**Table of mean nearest-neighbour distance and maximum atomic spin moment for single layers that contain bromine**

PBEsol calculations in the unnamed plane-wave code give the mean nearest-neighbour distance and maximum atomic spin moment of the 8 single layers that contain bromine listed here.

```
crystal        mean nearest-neighbour distance (Å)  max. spin moment of an atom (μB)
Cr2IBr5                                       2.50                               2.8
ZnFePBr                                       2.37                               2.4
VBiSb2Br2                                     2.65                               0.8
VBiAs2Br2                                     2.53                               0.3
VBiP2Br2                                      2.47                               0.1
Ga2Ni2S4Br3Cl                                 2.34                               0.1
GaNiS2BrCl                                    2.32                               0.0
Ga2Ni2S4BrCl3                                 2.31                               0.0
```

The 3 crystals that contain sulfur have a mean maximum atomic spin moment of 0.0 μB, the others one of 1.3 μB. A larger maximum atomic spin moment tends to go with a larger mean nearest-neighbour distance. Exceptions exist. For Cr2IBr5, the maximum atomic spin moment is 2.8 μB and the mean nearest-neighbour distance 2.50 Å, for VBiSb2Br2 they are 0.8 μB and 2.65 Å, so the maximum atomic spin moment of Cr2IBr5 is larger while its mean nearest-neighbour distance is smaller. One more counterexample is given by ZnFePBr and VBiAs2Br2. The maximum atomic spin moment of ZnFePBr, 2.4 μB, is larger than the 0.3 μB of VBiAs2Br2, yet the mean nearest-neighbour distance of ZnFePBr, 2.37 Å, is smaller than the 2.53 Å of VBiAs2Br2.